Each row gives one of 13 crystals that contain ruthenium. The columns hold the Young's modulus, Poisson's ratio and Debye temperature, as calculated with MACE-MPA-0 in MACE.

```
crystal	Young's modulus (GPa)	Poisson's ratio	elastic Debye temperature (K)
GaRu2 (P6_3/mmc)	116	0.4247	273.66
RuGe2 (Cmce)	98	0.3804	274.13
AlRuBi2O6 (R3)	107	0.3328	311.07
NbRuMo (P3m1)	190	0.3799	349.55
Co2NiRuSi8 (Cm)	104	0.3994	380.34
IrRu3Se8 (R-3)	257	0.2527	434.62
Ba2TiRuO6 (Amm2)	164	0.2965	438.05
FeCo3Ni6Ru2 (Cm)	254	0.2905	475.43
CoIrRu (Imm2)	439	0.2505	482.32
NiRu2 (I4/mmm)	335	0.2779	484.96
CoRu (C2/m)	329	0.2847	495.21
Ca2ScRuO6 (C2/m)	165	0.3164	548.31
RuO2 (Pa-3)	305	0.3217	612.61
```

The Young's modulus tends to fall as the Poisson's ratio rises. Some crystals do not follow this. GaRu2 and RuGe2 do not fit the tendency. The Poisson's ratio is 0.4247 for GaRu2 and 0.3804 for RuGe2. The Young's modulus is 116 GPa for GaRu2 and 98 GPa for RuGe2, so the Young's modulus of GaRu2 is higher.